The table lists density of states near the Fermi level and net spin moment per atom for 9 crystals of four elements, calculated with PBE in CP2K 2026.2. These calculations start from structures that had already been relaxed with PBEsol.

| crystal | structure | DOS within 0.2 eV of the Fermi level (states/eV per atom) | net moment per atom (μB) |
|---|---|---|---|
| Sc2MnSO3 | P-6m2 | 0.2 | 0.68 |
| BaSrRu2O6 | Imm2 | 1.1 | 0.00 |
| BaNbMnAs2 | I-4m2 | 0.5 | 0.43 |
| VAlHN2 | P-6m2 | 0.2 | 0.15 |
| MnAg2GeTe4 | I-42m | 0.3 | 0.59 |
| ZrCr3CN3 | P3m1 | 0.6 | 0.15 |
| BaCaRu2O6 | Pm | 1.0 | 0.00 |
| Mn3HgTe3S | P3m1 | 0.3 | 1.85 |
| CoCu5AgPt | Pmm2 | 0.9 | 0.01 |

There is a tendency for the density of states near the Fermi level to be lower in crystals whose net spin moment per atom is larger. An exception appears with MnAg2GeTe4 (net spin moment per atom 0.59 μB, density of states near the Fermi level 0.3 states/eV per atom) and VAlHN2 (net spin moment per atom 0.15 μB, density of states near the Fermi level 0.2 states/eV per atom): the crystal with the larger net spin moment per atom, MnAg2GeTe4, has the higher density of states near the Fermi level. The 4 crystals that contain manganese have a mean net spin moment per atom of 0.89 μB. The others average 0.06 μB.